Overview of density, lattice parameter a and formation energy in crystals of space group Pm-3m

Each of the 7 crystals of space group Pm-3m in the table was calculated with PW91 in VASP 6.6.1, and the columns give the resulting density, lattice parameter a and formation energy.

| crystal | density (g/cm³) | a (Å) | formation energy (eV/atom) |
|---|---|---|---|
| Ca3MgF8 | 3.178 | 5.3709 | -3.83 |
| CaMg3F8 | 3.284 | 5.1173 | -3.55 |
| Na3AuO | 4.765 | 4.6142 | -0.89 |
| ZrHf3N4 | 12.007 | 4.5536 | -1.80 |
| ZrW3N4 | 13.487 | 4.4146 | -0.27 |
| ZrTi3N4 | 5.828 | 4.3598 | -1.72 |
| Li3AuO | 6.216 | 3.9675 | -1.26 |

The highest formation energy in the table belongs to ZrW3N4 (-0.27 eV/atom), the lowest to Ca3MgF8 (-3.83 eV/atom). Crystals with a higher formation energy mostly have a higher density as well, though not without exception. Compare Na3AuO and ZrHf3N4: the formation energy is -0.89 eV/atom for Na3AuO and -1.80 eV/atom for ZrHf3N4, yet the density of Na3AuO, 4.765 g/cm³, is lower than that of ZrHf3N4, 12.007 g/cm³. PW91 usually overestimates volumes slightly, so the resulting densities are slightly too low.